# Band gap on the k-point mesh, formation energy and net spin moment per atom for a set of crystals that contain nickel

Calculations with PBE+U in VASP provided the band gap on the k-point mesh, formation energy and net spin moment per atom of the 10 crystals that contain nickel in the table. Zero stands for any gap under 0.1 eV. Unlike the other columns, the mean atomic mass was derived from the formula.

```
crystal               gap on the k-point mesh (eV)  formation energy (eV/atom)  mean atomic mass (u)  net moment per atom (μB)
LiNiCuO2 (Pnma)                                0.0                      -1.044                 32.24                       0.4
Ni3SnTeO8 (Fdd2)                               0.8                      -1.288                 42.34                       0.2
GdIn6Ni3 (Pmmn)                                0.0                      -0.263                102.22                       0.7
Cs2NiP2O7 (Cc)                                 3.6                      -2.476                 41.54                       0.2
Li5Ni3As4O16 (Pm)                              0.0                      -1.838                 27.37                       0.2
Li5Fe5Ni2O12 (C2)                              2.1                      -1.835                 25.97                       0.4
Ba2Sr2Ni3F14 (P-62m)                           5.1                      -3.402                 42.47                       0.1
K6NiO4 (P6_3mc)                                1.3                      -1.268                 32.48                       0.2
LaNiO3 (R-3c)                                  0.0                      -2.487                 49.12                       0.2
Li2Ta2NiO7 (Cmcm)                              2.5                      -2.692                 45.54                       0.0
```

For most pairs of crystals in the table, the one with the higher formation energy also has the larger net spin moment per atom. Compared with Li5Fe5Ni2O12, K6NiO4 has a higher formation energy (-1.268 eV/atom against -1.835 eV/atom) and nevertheless a smaller net spin moment per atom (0.2 μB against 0.4 μB). With -0.263 eV/atom, the formation energy of GdIn6Ni3 is the highest in the set. With -3.402 eV/atom, that of Ba2Sr2Ni3F14 is the lowest.